For 13 films with (010) faces, work function and density of states near the Fermi level were calculated with PBE in VASP, and the table gives the results.

```
crystal        crystal structure                     film  work function (eV)  DOS within 0.2 eV of the Fermi level (states/eV per atom)
TiRe(010)                      –   9 Å, Ti at the surface                 4.8                                                      1.190
TaW(010)                       –  12 Å, Ta at the surface                 4.8                                                      0.835
Al2CoPt2(010)               Imm2                    5.6 Å                 4.7                                                      0.828
MnFe6Co(010)                   –   8 Å, Mn at the surface                 4.7                                                      0.994
Ni3Te2(010)               P2_1/m                    7.6 Å                 4.7                                                      1.056
NiPtGe2(010)                   –  11 Å, Ge at the surface                 4.6                                                      0.378
VW3Si8(010)                 Immm                   11.8 Å                 4.4                                                      0.571
PdTeSe(010)                 C2/m                    4.0 Å                 4.4                                                      0.625
AlNiCu(010)                   Cm                    4.1 Å                 4.3                                                      0.820
ZrTiSi2(010)              Pmc2_1                   10.4 Å                 3.8                                                      0.744
HfTiSi2(010)                   –   8 Å, Hf at the surface                 3.6                                                      0.609
ZrHfN2(010)                 C2/m                    8.1 Å                 3.3                                                      0.581
Zr2CN(010)                  C2/m                    8.2 Å                 3.0                                                      0.312
```

Broadly, work function rises with density of states near the Fermi level. ZrTiSi2(010) and NiPtGe2(010) go against this tendency. The density of states near the Fermi level of ZrTiSi2(010) is 0.744 states/eV per atom and that of NiPtGe2(010) is 0.378 states/eV per atom, but the work function of ZrTiSi2(010), 3.8 eV, is smaller than that of NiPtGe2(010), 4.6 eV. VW3Si8(010) and ZrHfN2(010) match in density of states near the Fermi level (0.571 states/eV per atom against 0.581 states/eV per atom) but not in work function (4.4 eV against 3.3 eV).